### Crystals of space group Cmmm: density, volume per atom and density of states near the Fermi level

This table gives density, volume per atom and density of states near the Fermi level for 11 crystals of space group Cmmm. None of these values are measured. They come from PBE calculations carried out in VASP. Keep in mind that the mean atomic mass is taken from the formula and is not an outcome of the calculations.

| crystal | density (g/cm³) | volume per atom (Å³) | DOS within 0.2 eV of the Fermi level (states/eV per atom) | mean atomic mass (u) |
|---|---|---|---|---|
| Zr3S4 | 4.84 | 19.682 | 0.50 | 57.4 |
| TiTa3 | 13.60 | 18.030 | 1.67 | 147.7 |
| TaNbMo2 | 11.44 | 16.903 | 0.69 | 116.4 |
| WBrN | 9.20 | 16.703 | 0.67 | 92.6 |
| TiW2 | 14.28 | 16.108 | 0.98 | 138.5 |
| PtSO | 9.10 | 14.783 | 0.65 | 81.0 |
| TiRu4Mo3 | 10.41 | 14.757 | 0.63 | 92.5 |
| VWSi2Ge2 | 8.50 | 14.211 | 0.36 | 72.7 |
| VMoSi4 | 5.41 | 13.252 | 0.36 | 43.2 |
| Zr3NbN4 | 7.45 | 11.776 | 0.39 | 52.8 |
| CrMoO4 | 5.56 | 10.550 | 0.27 | 35.3 |

Looking at the density of states near the Fermi level column, the largest value is 1.67 states/eV per atom for TiTa3 and the smallest is 0.27 states/eV per atom for CrMoO4. The density of states near the Fermi level and the mean atomic mass tend to go together in this table: a higher density of states near the Fermi level usually comes with a higher mean atomic mass. Zr3NbN4 and VWSi2Ge2 go against this trend. Zr3NbN4 has the higher density of states near the Fermi level of the two (0.39 states/eV per atom against 0.36 states/eV per atom), yet its mean atomic mass (52.8 u) is lower than that of VWSi2Ge2 (72.7 u). Averaged over the 3 crystals that contain titanium, the density of states near the Fermi level is 1.09 states/eV per atom. For the remaining crystals the mean is 0.49 states/eV per atom.

One should expect slightly too large volumes from PBE, and therefore slightly too low densities.